The table below gives the formation energies of 16 crystals that contain tungsten, calculated with PBE in ABINIT 10.8.3. The mean atomic mass is not a calculated result but follows from the formula.

```
crystal             mean atomic mass (u)  formation energy (eV/atom)
Ru2W (cubic Laves)                 128.7                      0.3446
Ru3W2 (R-3m)                       134.2                      0.1579
WMo2 (Fmmm)                        125.2                     −0.0055
TaW5 (Cmmm)                        183.4                     −0.0396
NbW (I4_1/amd)                     138.4                     −0.0500
TaW6 (I4/mmm)                      183.4                     −0.0586
Ta3V8W (R3m)                        94.5                     −0.1127
NbWSi4 (Amm2)                       64.8                     −0.1607
NbWMoC3 (P-6m2)                     68.1                     −0.2006
W2MoSi6 (Fmmm)                      70.2                     −0.3840
K2WBr5Cl (I4mm)                     77.4                     −1.1369
K2WCl6 (Fm-3m)                      52.7                     −1.3615
WSnO5 (Pmc2_1)                      54.6                     −1.7293
ReWMoO9 (P2/m)                      50.8                     −1.8689
Ba2WMoO8 (I-4)                      56.9                     −2.6105
BaWO4 (I4_1/a)                      64.2                     −2.6633
```

On the whole, a higher mean atomic mass goes with a higher formation energy. One departure from the tendency involves TaW6 and Ru2W. Although TaW6 has the higher mean atomic mass of the two, at 183.4 u against 128.7 u, its formation energy of −0.0586 eV/atom is lower than the 0.3446 eV/atom of Ru2W.

The values of formation energy span the interval between BaWO4, with −2.6633 eV/atom, and Ru2W, with 0.3446 eV/atom. The mean formation energy is −2.2180 eV/atom for the 4 crystals that contain oxygen and −0.2506 eV/atom for the remainder. The mean atomic mass of NbWSi4, 64.8 u, is close to that of BaWO4, 64.2 u. Their formation energies, however, are −0.1607 eV/atom and −2.6633 eV/atom.